Results for crystals of four elements: densities of states near the Fermi level

For 13 crystals of four elements, the table gives the densities of states near the Fermi level. The values come from calculations with PBE+D3, carried out in CP2K. A separate relaxation with PBE supplied the crystal structures. The mean atomic mass in the table comes from the chemical formula, not from the calculations.

\begin{tabular}{lrr}
\hline
crystal & DOS within 0.2 eV of the Fermi level (states/eV per atom) & mean atomic mass (u) \\
\hline
Ag2Hg2BrCl3 (Pmm2) & 0.132 & 100.40 \\
Na4PBr2N (P3m1) & 0.185 & 37.09 \\
Na4PNF2 (P3m1) & 0.189 & 21.87 \\
Na4PI2N (P3m1) & 0.215 & 48.84 \\
GaCuSeS (P3m1) & 0.261 & 61.08 \\
GaInAsN (R3m) & 0.298 & 68.37 \\
Lu2Al2InAs (Amm2) & 0.301 & 98.94 \\
Mg6Zn2CN (P4/mmm) & 0.321 & 30.26 \\
AlGa2SbN2 (I-4m2) & 0.323 & 52.70 \\
Cu2AgAuSn2 (I4mm) & 0.337 & 111.56 \\
BaSrAl7Ge (P4mm) & 0.338 & 48.65 \\
Mg6Zn2PN (P4/mmm) & 0.365 & 32.16 \\
Mg6Zn2BN (P4/mmm) & 0.417 & 30.14 \\
\hline
\end{tabular}

The density of states near the Fermi level is highest for Mg6Zn2BN (0.417 states/eV per atom). It is lowest for Ag2Hg2BrCl3 (0.132 states/eV per atom). The density of states near the Fermi level and the mean atomic mass show no clear relation in this table. For the 3 crystals that contain sodium, the mean density of states near the Fermi level is 0.196 states/eV per atom. It is 0.309 states/eV per atom for all other crystals.